Computed maximum zone-centre phonon frequency without LO shift and volume per atom of selected crystals of space group C2/m

The table lists the maximum zone-centre phonon frequency without LO shift and volume per atom of 12 crystals of space group C2/m. All values were calculated with PET-OMat-S in UPET.

```
crystal,"max. phonon at Γ, no LO shift (cm⁻¹)",volume per atom (Å³)
CuAu4,179.9,16.80
Al3Rh2Ir,340.4,13.58
ZnCuS2,319.4,17.07
HfTa4NbC4,668.4,13.18
Re2W5,206.9,15.87
Ta5CrC6,688.1,10.94
CrNiB8,894.7,7.55
Ca2VPtO6,717.4,11.46
Co2IrRu,249.7,12.63
MnCoSb6,259.4,24.71
Cd4Pt3,173.5,20.98
Ni2CuRu2,257.7,12.34
```

The table shows a tendency. A higher maximum zone-centre phonon frequency without LO shift usually comes with a smaller volume per atom. An exception appears with Al3Rh2Ir and Ni2CuRu2. With 340.4 cm⁻¹, Al3Rh2Ir has the higher maximum zone-centre phonon frequency without LO shift, while Ni2CuRu2 has 257.7 cm⁻¹. The volume per atom of Al3Rh2Ir, 13.58 Å³, is larger than the 12.34 Å³ of Ni2CuRu2. A similar maximum zone-centre phonon frequency without LO shift does not imply a similar volume per atom. MnCoSb6 has 259.4 cm⁻¹ and Ni2CuRu2 has 257.7 cm⁻¹. The volumes per atom are 24.71 Å³ and 12.34 Å³.